# Crystals that contain silicon: calculated volume per atom and density

For 12 crystals that contain silicon, the table reports volume per atom and density. All entries come from PBE calculations run in CP2K 2026.2. Usually, PBE overestimates volumes slightly, so densities come out slightly low. Calculations like these say nothing about whether all the crystals can be made. Some of them exist only on paper.

```
crystal     structure  volume per atom (Å³)  density (g/cm³)
TaSi3C4          P3m1                 11.38             5.71
Si5GeC4            Cm                 12.11             3.58
CoNi2PtSi4         Pm                 12.93             7.76
NiPt2RuSi4         Pm                 14.28             9.63
NiCuSi4          R-3m                 14.37             4.52
SiO2         P4_32_12                 15.11             2.20
HfTiWMoSi4       Pmm2                 15.49             8.29
HfTi2MoSi4       Pmm2                 15.65             6.40
Zr2TaVSi4        Pmm2                 16.55             6.61
Zr2HfTaSi4       Pmm2                 17.57             7.73
ZrSiSe         P4/nmm                 18.68             5.87
LaScSi         I4/mmm                 25.59             4.58
```

At 25.59 Å³, the volume per atom of LaScSi is the largest listed. TaSi3C4 sits at the other end with 11.38 Å³. Comparing volume per atom with density across the entries reveals no clear pattern. In g/cm³, density equals 1.6605 times the mean atomic mass in u divided by the volume per atom in Å³. Similar volume per atom need not mean similar density: NiPt2RuSi4 (14.28 Å³, 9.63 g/cm³) and NiCuSi4 (14.37 Å³, 4.52 g/cm³) show this.